VASP calculations with PBE give the density, formation energy and volume per atom of the 7 crystals of space group Amm2 listed here. Unlike the other columns, the mean atomic mass is fixed by the formula alone.

```
crystal,density (g/cm³),formation energy (eV/atom),mean atomic mass (u),volume per atom (Å³)
Pt3Ge3BC,9.15,0.382,103,18.7
CaTi2PbO6,5.50,-2.748,44,13.3
Ca2TiPbO6,4.94,-2.308,43,14.5
Ta2Nb3N5,10.79,-1.169,71,10.9
PbZrO3,7.67,-2.502,69,15.0
La2Ni5Cu5,8.17,-0.259,74,15.1
ZrSi3Ge4,4.04,0.229,58,24.0
```

Volume per atom and formation energy tend to increase together across the table. Counter to this, the formation energy of PbZrO3 (-2.502 eV/atom) is lower than that of Ta2Nb3N5 (-1.169 eV/atom), although PbZrO3 has the larger volume per atom (15.0 Å³ against 10.9 Å³). For PbZrO3 and La2Ni5Cu5, the volumes per atom are close (15.0 Å³, 15.1 Å³), the formation energies distinctly apart (-2.502 eV/atom, -0.259 eV/atom). A mean formation energy of -2.519 eV/atom holds for the 3 crystals that contain lead, compared with -0.204 eV/atom for the others.